Calculated effective electron mass and band gap of crystals that contain oxygen

Listed here are 9 crystals that contain oxygen with their effective electron mass and band gap, calculated with LDA in CP2K. All structures were first relaxed with PBE. The mean atomic mass is not a calculated result. It follows from the formula.

```
crystal    structure  mean atomic mass (u)  electron mass (mₑ)  band gap (eV)
TiSnPb2O6       Pmm2                    68                0.76          1.719
La3YO6           R-3                    60                0.48          3.783
ZnSnO3           R32                    46                0.15          0.785
ZrO2            Pbcn                    41                1.37          4.095
ScZn4InO7   P6_3/mmc                    41                0.20          1.082
ZrTiN2O           Cc                    37                1.31          1.561
RbGaSiO4        P6_3                    35                0.44          3.639
ZrTiNi2O6         R3                    35                2.48          0.708
MgTiO3        I4/mcm                    24                0.75          1.990
```

The band gap shows no clear trend with the mean atomic mass. Crystals that contain titanium (4 of them) have a mean band gap of 1.494 eV, compared with 2.677 eV for the others.